All maximum atomic spin moment, degree of spin polarisation near the Fermi level, mean nearest-neighbour distance and density values for the 10 crystals that contain sulfur below were calculated in the unnamed code at the PBEsol level.

```
crystal,max. spin moment of an atom (μB),degree of spin polarisation (%),mean nearest-neighbour distance (Å),density (g/cm³)
SrRuS3 (Imma),0.795,19.9,2.460,4.80
MnCu2SnS4 (I-42m),3.769,26.7,2.304,4.55
LiMnSO (P3m1),1.880,39.0,2.116,4.14
Hf2TiS6 (Immm),0.223,45.5,2.550,5.95
TiCr2S4 (C2/m),2.410,27.2,2.358,4.16
FeRuCS (Pmn2_1),0.643,10.3,2.108,7.78
NaCr2S4 (P2/m),2.405,97.8,2.421,3.15
Mn2NiS4 (C2/m),1.038,7.2,2.243,5.28
VS2 (Imma),0.886,67.8,2.202,2.25
Rb2VCS (P-6m2),1.100,55.6,2.616,3.80
```

Among the entries, NaCr2S4 has the highest degree of spin polarisation near the Fermi level at 97.8 %, while Mn2NiS4 has the lowest, at 7.2 %. In general, a higher density goes along with a lower degree of spin polarisation near the Fermi level in this set. The tendency does not hold for every pair. Hf2TiS6 has the higher density (5.95 g/cm³ against 4.55 g/cm³ for MnCu2SnS4), yet its degree of spin polarisation near the Fermi level of 45.5 % is higher than that of MnCu2SnS4, at 26.7 %.

It should be kept in mind that calculations like these leave open whether all of the crystals can be made, as some exist only on paper.